Calculated minimum direct gaps for crystals that contain oxygen

I ran LDA calculations in Quantum ESPRESSO 7.5 for 9 crystals that contain oxygen and collected their minimum direct gaps in the table below. Structure relaxation was done earlier, with r2SCAN. Unlike the other columns, the mean atomic mass follows directly from the formula.

| crystal | structure | minimum direct gap (eV) | mean atomic mass (u) |
|---|---|---|---|
| ZnO2 | Pa-3 | 2.33 | 32 |
| Hf2Si2SO7 | Cm | 3.64 | 46 |
| GaInO3 | R3c | 1.76 | 47 |
| NaCNO | R3m | 4.41 | 16 |
| LaAlO3 | Imma | 3.71 | 43 |
| LiScO2 | P4_12_12 | 4.18 | 21 |
| BaMgTe2O7 | Ama2 | 2.11 | 48 |
| BaGe2O5 | P-1 | 2.32 | 45 |
| BaO2 | I4/mmm | 2.04 | 56 |

As a rule in this table, a larger minimum direct gap goes together with a lower mean atomic mass. An exception is Hf2Si2SO7: its minimum direct gap is larger than that of ZnO2 (3.64 eV against 2.33 eV), yet its mean atomic mass is higher (46 u against 32 u). NaCNO has the largest minimum direct gap in the table, 4.41 eV, and GaInO3 has the smallest minimum direct gap, 1.76 eV. Some of these crystals exist only on paper, and calculations of this kind cannot show which of them can be made.